### Mean nearest-neighbour distance and surface energy for a set of films with (010) faces

Listed are 14 films with (010) faces together with their mean nearest-neighbour distance and surface energy. The values were calculated in VASP with PBEsol.

| crystal | crystal structure | film | mean nearest-neighbour distance (Å) | surface energy (J/m²) |
|---|---|---|---|---|
| NbWMo(010) | Fmm2 | 6.8 Å | 2.71 | 3.15 |
| Ta2WMo(010) | Immm | 4.6 Å | 2.65 | 2.93 |
| FeMo(010) | Cmme | 8.3 Å | 2.50 | 2.77 |
| Si2GeN4(010) | P2_1/m | 7.4 Å | 1.71 | 2.62 |
| ZrTi2N3(010) | Immm | 4.4 Å | 2.09 | 1.52 |
| Ba2Si3Ge(010) | Imm2 | 7.1 Å | 2.67 | 0.82 |
| Al2InAs2P(010) | Cm | 8.1 Å | 2.41 | 0.74 |
| Al2In2As3P(010) | Cm | 6.2 Å | 2.45 | 0.74 |
| PdBi2(010) | C2/m | 6.4 Å | 2.78 | 0.70 |
| Al2GaInP4(010) | Cm | 3.9 Å | 2.32 | 0.70 |
| Ga3SbAsP(010) | Cm | 6.1 Å | 2.41 | 0.70 |
| InS(010) | Pnnm | 5.3 Å | 2.64 | 0.60 |
| AlGa3Sb4(010) | Cm | 4.3 Å | 2.61 | 0.48 |
| NaCd(010) | Pmmn | 10.5 Å | 3.07 | 0.32 |

Within this table, the mean nearest-neighbour distance and the surface energy show no clear relation to each other. The mean nearest-neighbour distance hardly distinguishes Ta2WMo(010) (2.65 Å) from AlGa3Sb4(010) (2.61 Å), whereas the surface energy does, being 2.93 J/m² for the former and 0.48 J/m² for the latter. Separating the 3 crystals that contain molybdenum from the others gives mean surface energy values of 2.95 J/m² and 0.90 J/m² respectively.